I calculated the density and Young's modulus of 16 crystals of space group Imm2 with PET-OMat-S, using UPET, and collected the results in the following table. No calculation was needed for the mean atomic mass, as it was obtained from the formula of each crystal.

| crystal | density (g/cm³) | mean atomic mass (u) | Young's modulus (GPa) |
|---|---|---|---|
| La2Pt2SiGe | 9.29 | 128.1 | 62.5 |
| GePb3C2 | 8.54 | 119.7 | 83.0 |
| Ga2InSb3 | 5.35 | 103.3 | 59.3 |
| ZnHg2SeS2 | 6.56 | 101.6 | 52.9 |
| AlGa2Sb3 | 4.89 | 88.6 | 73.2 |
| Ga5SbAs4 | 5.12 | 77.0 | 88.9 |
| VNiAg | 8.73 | 72.5 | 131.3 |
| Si2Ge4Sn3C | 5.12 | 71.5 | 96.8 |
| ZrHfNbN3 | 9.64 | 67.4 | 312.8 |
| Si2Ge3Sn | 4.44 | 65.5 | 100.0 |
| ZrNb2CN2 | 7.56 | 52.8 | 353.0 |
| TbYAl8 | 4.03 | 46.4 | 116.9 |
| CoNiRuSi6 | 5.17 | 43.0 | 118.2 |
| Al5AsP3N | 2.81 | 31.7 | 124.4 |
| TiSnP2N6 | 3.82 | 31.3 | 187.7 |
| Si3C | 2.64 | 24.1 | 192.7 |

The Young's modulus ranged from 52.9 GPa for ZnHg2SeS2 to 353.0 GPa for ZrNb2CN2. I found that a higher mean atomic mass usually went together with a lower Young's modulus. An exception to this was ZrHfNbN3: its mean atomic mass (67.4 u) was higher than that of CoNiRuSi6 (43.0 u), but its Young's modulus (312.8 GPa) was higher than that of CoNiRuSi6 (118.2 GPa). Averaged over the 4 crystals that contain nitrogen, the Young's modulus was 244.5 GPa. For the other crystals it was 98.0 GPa.